The following bulk modulus, minimum optical phonon frequency, Debye temperature and mean nearest-neighbour distance values were obtained from SevenNet calculations with SevenNet-0. The set comprised 12 crystals that contain germanium.

| crystal | structure | bulk modulus (GPa) | min. optical phonon at Γ (cm⁻¹) | elastic Debye temperature (K) | mean nearest-neighbour distance (Å) |
|---|---|---|---|---|---|
| GeSnN2 | P2_1/c | 33.7 | 66 | 223.13 | 1.927 |
| K2BaGeO4 | I-4 | 40.7 | 56 | 214.77 | 2.125 |
| Al2GeSe | I-42d | 48.2 | 77 | 254.75 | 2.480 |
| Ge2OF5 | C2/m | 64.2 | −71 | 336.18 | 1.851 |
| ScZn2Ge | P4/mmm | 91.2 | 49 | 243.90 | 2.811 |
| CdGeN2 | P2_1/c | 112.8 | 61 | 357.03 | 1.969 |
| Fe2SiGe | P2_1 | 137.5 | 101 | 375.38 | 2.332 |
| CoSiGe | half-Heusler | 138.3 | 193 | 234.14 | 2.380 |
| Ni2SiGe | Pmn2_1 | 148.4 | 92 | 303.19 | 2.341 |
| Zn2SiGeN4 | Pc | 177.3 | 129 | 614.36 | 1.862 |
| Hf2GeSnO8 | P2/m | 190.8 | 80 | 496.24 | 2.011 |
| ZrGeO4 | Pmmm | 191.7 | −59 | 577.07 | 1.990 |

The highest Debye temperature in the table belonged to Zn2SiGeN4, at 614.36 K, and the lowest to K2BaGeO4, at 214.77 K. Crystals with a higher Debye temperature generally had a higher bulk modulus as well. Against the tendency, Ge2OF5 shows a higher Debye temperature than CoSiGe (336.18 K vs. 234.14 K), while its bulk modulus is lower (64.2 GPa vs. 138.3 GPa). Another departure from the tendency was recorded for CdGeN2 against Ni2SiGe. Although CdGeN2 had the higher Debye temperature of the two (357.03 K versus 303.19 K), its bulk modulus was lower than that of Ni2SiGe (112.8 GPa versus 148.4 GPa). Imaginary phonon frequencies were entered in the table as negative values. Each of these meant that the structure was not stable in the form that was computed. No conclusion was drawn on whether all listed crystals could be made, since calculations of this kind did not address that, and some were hypothetical.